# Table of distance to the site's neighbours and change in volume per atom for point defects in crystals that contain copper

The table below lists distance to the site's neighbours and change in volume per atom for 12 point defects in crystals that contain copper, calculated with PET-OMat-S in UPET 0.3.1.

```
crystal	crystal structure	defect	mean distance to neighbours (Å)	change in volume (%)
ZnCu2SiTe4	I-42m	V-doped, cell of 32 atoms	2.60	0.2
Fe2Ni2CuAu	Pm	16.7% Zn	2.61	-1.2
TiNbAl5Cu	P4/mmm	Zr-doped, cell of 32 atoms	2.92	1.4
Cu3PS4	Pmn2_1	12.5% Sb	2.53	4.8
CuInS2	I-42d	Ta-doped, cell of 32 atoms	2.36	-0.3
CuO	zinc blende	25% N	1.85	-2.1
Al2Cu	P-3m1	Mn-doped, cell of 27 atoms	2.72	-0.2
CuBC4N4	P-43m	P-doped, cell of 40 atoms	1.54	2.6
LiIn2Cu3	P-3m1	16.7% Ag	2.78	3.6
MgZnCu	Imma	25% Cd	3.01	0.4
MnNi4Cu3	I4/mmm	16.7% Pd	2.57	2.4
Cu3Pd	Cu3Au type	3.7% Au	2.69	1.3
```

Knowing distance to the site's neighbours gives no clear indication of change in volume per atom for these crystals.